Mean nearest-neighbour distance, density of states near the Fermi level, formation energy and density of crystals of space group Amm2

For 10 crystals of space group Amm2, the mean nearest-neighbour distance, density of states near the Fermi level, formation energy and density were calculated with r2SCAN using VASP 6.6.1. The values are given below.

```
crystal	mean nearest-neighbour distance (Å)	DOS within 0.2 eV of the Fermi level (states/eV per atom)	formation energy (eV/atom)	density (g/cm³)
NiPtGe	2.38	0.26	-0.3275	13.122
Ga4Ag3	2.74	0.30	0.0996	8.083
ZrNbZn2	2.64	0.94	-0.1144	7.475
ZrTi2WN2	2.07	0.52	-1.1120	8.418
TiNbSi4	2.50	0.38	-0.4703	4.823
Ti2TaPd3Ge3	2.55	0.45	-0.6044	9.606
NiPd5Ge3	2.46	0.23	-0.4860	10.254
HfTi3N2	2.10	0.45	-1.4445	7.410
CoPd5Ge3	2.44	0.46	-0.4024	10.272
TaWMo	2.76	0.44	-0.1179	15.501
```

- Where a crystal has a larger mean nearest-neighbour distance than another, its formation energy is in most cases higher as well.
- Exceptions exist, such as Ti2TaPd3Ge3 compared with NiPtGe. The mean nearest-neighbour distance of Ti2TaPd3Ge3 (2.55 Å) is larger than that of NiPtGe (2.38 Å), but its formation energy (-0.6044 eV/atom) is lower than -0.3275 eV/atom.
- Of all entries, Ga4Ag3 has the highest formation energy, at 0.0996 eV/atom, while HfTi3N2 has the lowest formation energy, at -1.4445 eV/atom.
- The 4 crystals that contain titanium have a mean formation energy of -0.9078 eV/atom. For the remaining crystals it is -0.2248 eV/atom.